### Outward shift of the neighbours, gap between filled and empty levels and maximum shift of a host atom across a set of point defects in crystals that contain molybdenum

The table below lists the outward shift of the neighbours, gap between filled and empty levels and maximum shift of a host atom of 15 point defects in crystals that contain molybdenum, all calculated with rev-vdW-DF2 in VASP.

```
crystal,crystal structure,defect,mean outward shift of neighbours (Å),gap between filled and empty levels (eV),max. shift of a host atom (Å)
Mo4Te5Se3,Pm,"Mo vacancy (site 2 of 4), cell of 23 atoms",-0.05,0.00,0.34
WMoTe3S,P3m1,"W-on-Te antisite (site 2 of 3), cell of 24 atoms",-0.18,0.00,0.21
WMo3Te8,Imm2,"Te vacancy (site 3 of 4), cell of 23 atoms",-0.08,0.14,0.10
Mo2TeSe3,P3m1,"Mo vacancy (next to 3 Se and 3 Te), cell of 23 atoms",-0.06,0.00,0.10
WMoSeS3,R3m,"Se vacancy, cell of 23 atoms",-0.08,0.49,0.09
WMo3Se8,P-6m2,"Se vacancy (site 3 of 4), cell of 35 atoms",-0.01,0.29,0.06
MoSe2,P6_3/mmc,"Se vacancy, cell of 23 atoms",-0.05,0.25,0.05
MoTeSe,P-3m1,"Te-on-Se antisite, +1.2% biaxial strain in the (0001) plane, cell of 24 atoms",0.05,0.40,0.05
W3MoSe5S3,P3m1,"S vacancy (site 2 of 3), cell of 35 atoms",-0.02,0.05,0.05
WMo3S8,Pmm2,"S vacancy (site 1 of 4), cell of 23 atoms",-0.04,0.42,0.05
WMoS4,P-6m2,"S vacancy (next to 3 Mo), +1.6% biaxial strain in the (0001) plane, cell of 23 atoms",-0.02,0.04,0.04
WMoTe2Se2,P-6m2,"Se vacancy, −0.75% biaxial strain in the (0001) plane, cell of 23 atoms",-0.04,0.02,0.04
W3MoSe7S,P3m1,"S-on-Se antisite (site 7 of 7), cell of 36 atoms",-0.04,0.81,0.04
WMo3SeS7,Cm,"Se-on-S antisite (site 7 of 7), cell of 24 atoms",0.02,0.82,0.03
WMoTe2S2,P3m1,"W-on-Mo antisite (next to 3 S and 3 Te), cell of 36 atoms",0.00,0.00,0.01
```

No crystal in the table exceeds the Te-on-Se antisite in MoTeSe in outward shift of the neighbours (0.05 Å), and none falls below the W-on-Te antisite in WMoTe3S (−0.18 Å). Compare the outward shift of the neighbours with the maximum shift of a host atom: where the first is larger, the second is usually smaller. The tendency does not hold for the Se vacancy in WMo3Se8 and the Se vacancy in WMoTe2Se2. The outward shift of the neighbours of the Se vacancy in WMo3Se8 is larger, −0.01 Å against −0.04 Å, but its maximum shift of a host atom, 0.06 Å, is larger than that of the Se vacancy in WMoTe2Se2, 0.04 Å.